**Calculated band gaps on the k-point mesh for crystals that contain oxygen**

Using VASP at the r2SCAN level, we computed the band gaps on the k-point mesh of 14 crystals that contain oxygen. The table collects these results. The crystal structures had been relaxed with PBE+U before these calculations. A gap below 0.1 eV counts as zero. The mean atomic mass is included for comparison. It is taken from the formula and does not depend on the calculations.

| crystal | structure | gap on the k-point mesh (eV) | mean atomic mass (u) |
|---|---|---|---|
| Li2La2Cr3O10 | Immm | 0.00 | 36 |
| Li3YV4O12 | P1 | 0.00 | 25 |
| NaLi2VO3 | P4_2/mnm | 0.00 | 19 |
| KBa3V4O12 | Pmmm | 0.00 | 42 |
| Ba2LiMn3O6 | Fmmm | 0.13 | 45 |
| Sr5V5O14 | P-3m1 | 0.25 | 38 |
| NaCoPbO4 | Cmcm | 0.40 | 50 |
| Sr4Er2Co6O13 | Fmmm | 0.69 | 50 |
| BaCo2Si2O8 | P1 | 0.69 | 34 |
| Na4Fe3O6 | C2/m | 0.83 | 27 |
| Fe3CoP4O16 | Pm | 0.90 | 25 |
| Sr2InFeO5 | Ima2 | 1.08 | 47 |
| Ni2As2O7 | C2/m | 2.37 | 34 |
| LiScV2O7 | C2 | 3.13 | 24 |

In this table the mean atomic mass and the band gap on the k-point mesh show no clear relation to each other.